# Calculated bulk modulus and Debye temperature for crystals that contain selenium

The table lists bulk modulus and Debye temperature for 14 crystals that contain selenium. All values were calculated with PET-MAD-S 1.6 in UPET 0.3.1.

| crystal | bulk modulus (GPa) | elastic Debye temperature (K) |
|---|---|---|
| K6TaNbSe8 (R3) | 17.2 | 142.32 |
| Ge2Se3S (C2) | 21.8 | 203.28 |
| Na2HgSiTeSe3 (Cm) | 25.6 | 164.84 |
| Sn4Te3SeS4 (R3m) | 37.8 | 194.32 |
| Zn3CdHgPbSe6 (Cm) | 42.8 | 187.84 |
| ZnCd3Te2Se2 (Cmm2) | 44.3 | 186.45 |
| Mg3CdHgSe5 (Imm2) | 47.2 | 206.74 |
| MgZn3Te2Se2 (P3m1) | 47.5 | 234.31 |
| MgCd4Se5 (I-4m2) | 48.0 | 195.47 |
| AlCd2AgSe4 (I-42m) | 51.2 | 198.41 |
| Zn3Cd5Te2Se2S4 (Cm) | 53.4 | 216.57 |
| Zn5Te2Se3 (Imm2) | 54.0 | 254.68 |
| Sc2SnSe4 (I-4m2) | 57.3 | 278.70 |
| Cd3PtTeSe3 (P4/mmm) | 74.1 | 215.98 |

Cd3PtTeSe3 has the highest bulk modulus in the table, at 74.1 GPa. K6TaNbSe8 has the lowest bulk modulus, at 17.2 GPa. Crystals with a higher bulk modulus mostly have a higher Debye temperature as well. The trend is not strict. Take ZnCd3Te2Se2 and Ge2Se3S. ZnCd3Te2Se2 has the higher bulk modulus, 44.3 GPa against 21.8 GPa. But its Debye temperature is lower, 186.45 K against 203.28 K. The 7 crystals that contain cadmium have a mean bulk modulus of 51.6 GPa. The others average 37.3 GPa.